**Computed band gap on the k-point mesh and maximum atomic spin moment for crystals of space group I4/mmm**

This table gives calculated values, not measured ones: the band gap on the k-point mesh and maximum atomic spin moment of 12 crystals of space group I4/mmm, obtained with r2SCAN in VASP. A relaxation with PBE+U precedes these calculations and supplies the crystal structures. Zero stands for any gap under 0.1 eV. We take the mean atomic mass from the formula, not from the calculations.

\begin{tabular}{lrrr}
\hline
crystal & gap on the k-point mesh (eV) & max. spin moment of an atom (μB) & mean atomic mass (u) \\
\hline
Sr5Cr2SbO10 & 0.0 & 2.38 & 46 \\
Sr3Li2V4O13 & 0.0 & 0.76 & 31 \\
BaY2Ni2O7 & 0.0 & 1.06 & 45 \\
NiPb2AsO6 & 0.0 & 1.77 & 64 \\
Ca4Cr3O10 & 0.0 & 2.14 & 28 \\
BaV2Ag2O7 & 0.4 & 0.00 & 47 \\
BaCo2F8 & 0.7 & 3.15 & 37 \\
Ba2MnTeO6 & 0.8 & 4.47 & 55 \\
Ba2CrRuO6 & 0.8 & 2.70 & 52 \\
Rb3CoF6 & 1.1 & 3.24 & 43 \\
Co2OF2 & 1.6 & 2.62 & 34 \\
Ba3Fe2O6 & 1.8 & 3.88 & 56 \\
\hline
\end{tabular}

Crystals with a larger maximum atomic spin moment mostly have a larger band gap on the k-point mesh as well. The tendency does not hold between Sr5Cr2SbO10 and BaV2Ag2O7: the maximum atomic spin moment is 2.38 μB for Sr5Cr2SbO10 and 0.00 μB for BaV2Ag2O7, but the band gap on the k-point mesh is 0.0 eV for Sr5Cr2SbO10 and 0.4 eV for BaV2Ag2O7, so Sr5Cr2SbO10 has the smaller band gap on the k-point mesh. The largest maximum atomic spin moment belongs to Ba2MnTeO6 (4.47 μB), the smallest to BaV2Ag2O7 (0.00 μB).